Maximum atomic spin moment and band gap for a set of crystals that contain fluorine

For 6 crystals that contain fluorine, the maximum atomic spin moment and band gap were calculated with PBEsol, using GPAW 26.7.0. The values are given in the table below. Relaxation of the crystal structures had been carried out with PBE in advance. The values of the mean atomic mass follow directly from the chemical formula and are not calculated results. A band gap calculated with PBEsol usually underestimates the measured value.

| crystal | max. spin moment of an atom (μB) | band gap (eV) | mean atomic mass (u) |
|---|---|---|---|
| V3C2F (P-4m2) | 0.513 | 0.0 | 32.64 |
| MgMn2F6 (P-3m1) | 4.491 | 2.0 | 27.57 |
| LiFeF4 (Cmmm) | 4.132 | 0.6 | 23.13 |
| LiFeF4 (I4_1/amd) | 4.109 | 0.9 | 23.13 |
| HfCrF6 (Fm-3m) | 3.499 | 0.0 | 43.06 |
| Fe2OF3 (Pmn2_1) | 3.862 | 0.0 | 30.78 |

As a rule, the crystals with the larger maximum atomic spin moment are also those with the larger band gap. This does not hold for LiFeF4 (Cmmm) and LiFeF4 (I4_1/amd). The maximum atomic spin moment of LiFeF4 (Cmmm) is larger (4.132 μB against 4.109 μB), but its band gap is smaller (0.6 eV against 0.9 eV).